**Point defects in crystals that contain aluminium compared by maximum atomic spin moment and density of states near the Fermi level**

We calculated the maximum atomic spin moment and density of states near the Fermi level of 9 point defects in crystals that contain aluminium with r2SCAN. The calculations used VASP. The table gives the results.

```
crystal      crystal structure                                                             defect  max. spin moment of an atom (μB)  DOS within 0.4 eV of the Fermi level (states/eV per atom)
Al5CuWMo                P4/mmm                                         Mn-doped, cell of 32 atoms                              2.51                                                       0.17
Al5Cu                    P-3m1                                         Mn-doped, cell of 24 atoms                              3.28                                                       0.38
Mn3Al10               P6_3/mmc                         close pair of Ga dopants, cell of 26 atoms                              2.21                                                       0.41
Al6Co3NiRu2               Pmmm                  Al-on-Co antisite (site 1 of 2), cell of 24 atoms                              0.94                                                       0.29
V2AlO4                    Imma                                         Mn-doped, cell of 28 atoms                              4.43                                                       0.26
AlCo                 CsCl type                                                             25% Ni                              0.64                                                       0.36
ThAl8Fe4                I4/mmm                 Fe-on-Al antisite (14-fold site), cell of 26 atoms                              2.82                                                       0.51
TaAlCo2                Heusler                                         Si-doped, cell of 32 atoms                              1.21                                                       0.18
Al3CoCuIr                 P4mm  Co-on-Al antisite (next to 6 Al, 4 Co and 4 Ir), cell of 24 atoms                              2.04                                                       0.28
```

The density of states near the Fermi level is highest for the Fe-on-Al antisite in ThAl8Fe4, at 0.51 states/eV per atom, and lowest for Mn-doped Al5CuWMo, at 0.17 states/eV per atom. The maximum atomic spin moment does not follow the density of states near the Fermi level in any clear way here.